This table gathers calculated band gaps for 9 crystals of three elements. The calculations were done in GPAW with PBE. The crystal structures had been relaxed with rVV10 before these calculations. The column with the mean atomic mass needs no calculation, since the formula fixes it.

| crystal | structure | band gap (eV) | mean atomic mass (u) |
|---|---|---|---|
| GeSiC2 | P-6m2 | 1.431 | 31 |
| W3MoSe8 | P-6m2 | 0.901 | 107 |
| WMo3Te8 | Pmm2 | 0.792 | 124 |
| Ge2Sb2Te5 | P-3m1 | 0.360 | 114 |
| GeSb4Te7 | P-3m1 | 0.151 | 121 |
| TaWO4 | P-6m2 | 0.000 | 71 |
| NbWS4 | P-6m2 | 0.000 | 67 |
| NbWSe4 | P-6m2 | 0.000 | 99 |
| NbWTe4 | P-6m2 | 0.000 | 131 |

Knowing the band gap of a crystal here tells us little about its mean atomic mass. If we split the table, the 3 crystals that contain niobium come to a mean band gap of 0.000 eV, compared with 0.606 eV for the others. One should expect the band gaps obtained with PBE to fall below the measured values in most cases.